## Formation energy, isotopically pure lattice thermal conductivity at 300 K and linear thermal expansion coefficient at 300 K of crystals of space group I-42m, calculated values

I computed the formation energy, isotopically pure lattice thermal conductivity at 300 K and linear thermal expansion coefficient at 300 K for 8 crystals of space group I-42m with PBEsol, using VASP 6.6.1, and collect the results in the following table.

| crystal | formation energy (eV/atom) | lattice thermal conductivity at 300 K, single isotopes (W/(m K)) | linear thermal expansion at 300 K (×10⁻⁶/K) |
|---|---|---|---|
| Al3InP4 | −0.48 | 24.9 | 3 |
| Al4SbAs3 | −0.34 | 37.5 | 4 |
| AlGa2InP4 | −0.39 | 36.6 | 4 |
| Ga3InP4 | −0.34 | 50.3 | 5 |
| AlGa2InAs4 | −0.30 | 18.2 | 5 |
| ZnCu2GeTe4 | −0.14 | 10.1 | 8 |
| Zr3HfO8 | −3.57 | 3.9 | 11 |
| ZrHf3O8 | −3.62 | 3.9 | 12 |

Crystals with a higher isotopically pure lattice thermal conductivity at 300 K mostly have a smaller linear thermal expansion coefficient at 300 K. Not every pair follows this. For Ga3InP4 the isotopically pure lattice thermal conductivity at 300 K is 50.3 W/(m K) and for Al3InP4 it is 24.9 W/(m K), so Ga3InP4 has the higher isotopically pure lattice thermal conductivity at 300 K, yet the linear thermal expansion coefficient at 300 K of Ga3InP4, 5 ×10⁻⁶/K, is larger than that of Al3InP4, 3 ×10⁻⁶/K.